Band gap, mean nearest-neighbour distance and formation energy for a set of crystals of space group I-4 that contain phosphorus

The following values of band gap, mean nearest-neighbour distance and formation energy were calculated for 10 crystals of space group I-4 that contain phosphorus with PBEsol, using VASP.

| crystal | band gap (eV) | mean nearest-neighbour distance (Å) | formation energy (eV/atom) |
|---|---|---|---|
| GaPO4 | 4.8 | 1.589 | -2.21 |
| Al4As3PO16 | 4.4 | 1.671 | -2.20 |
| CuAu2PS4 | 0.3 | 2.211 | -0.09 |
| Cu2SiSnP4 | 0.0 | 2.280 | -0.08 |
| MgSi2GeP4 | 0.0 | 2.319 | -0.15 |
| CaMgSi2P4 | 1.0 | 2.348 | -0.51 |
| Mg2SiSnP4 | 1.6 | 2.356 | -0.35 |
| Al4SbAsP2 | 1.1 | 2.421 | -0.39 |
| Ga4InAs4P | 0.5 | 2.430 | -0.30 |
| GaIn4P5 | 0.8 | 2.452 | -0.24 |

Sorting by the formation energy does not bring the mean nearest-neighbour distance into any recognizable order. GaIn4P5 shows the largest mean nearest-neighbour distance, 2.452 Å, while GaPO4 shows the smallest mean nearest-neighbour distance, 1.589 Å.